## The maximum zone-centre phonon frequency without LO shift and elastic constant C13 of crystals that contain oxygen from calculation

Here we turn to 18 crystals that contain oxygen. Their maximum zone-centre phonon frequency without LO shift and elastic constant C13, as listed in the table, come from calculations with MACE-MPA-0 performed in MACE.

```
crystal     structure  max. phonon at Γ, no LO shift (cm⁻¹)  C13 (GPa)
LiAg7O4          R-3m                                   682      53.16
ZrHfSn2O8       P-4m2                                   632     120.82
TiAg2HgO4       P-3m1                                   530      83.98
TiTaO4        P-42_1m                                   663     145.44
GaCuO2           P3m1                                   556      15.16
LaScIn2O6       P-6m2                                   577      65.15
Sr3Ti2SnO9      P-3m1                                   784      98.38
Zn2CdCu2O5        R3m                                   484      82.16
Zn5CuO6          P3m1                                   509      95.52
LaAl2FeO6      P4/mmm                                   791     136.26
SrNbAl2O6      P4/mmm                                   832     105.29
Sr3HfMoO7        I4mm                                   637      85.01
Mg2ZnCuO4        P4mm                                   506     137.94
Zr2HfSiO8       I-4m2                                   905     135.80
CaTeO4         P6_222                                   795      29.24
ZrHfO4          P-4m2                                   630      59.27
TiZn2SiO6          R3                                   770     113.69
LaGdCuO4         I4mm                                   483      70.25
```

The maximum zone-centre phonon frequency without LO shift gives little indication of the elastic constant C13 here. Averaged over the 5 crystals that contain copper, the maximum zone-centre phonon frequency without LO shift is 508 cm⁻¹, whereas the others average 710 cm⁻¹. Between LaAl2FeO6 and CaTeO4, the maximum zone-centre phonon frequency without LO shift hardly differs (791 cm⁻¹ compared with 795 cm⁻¹), while the elastic constant C13 differs markedly (136.26 GPa compared with 29.24 GPa).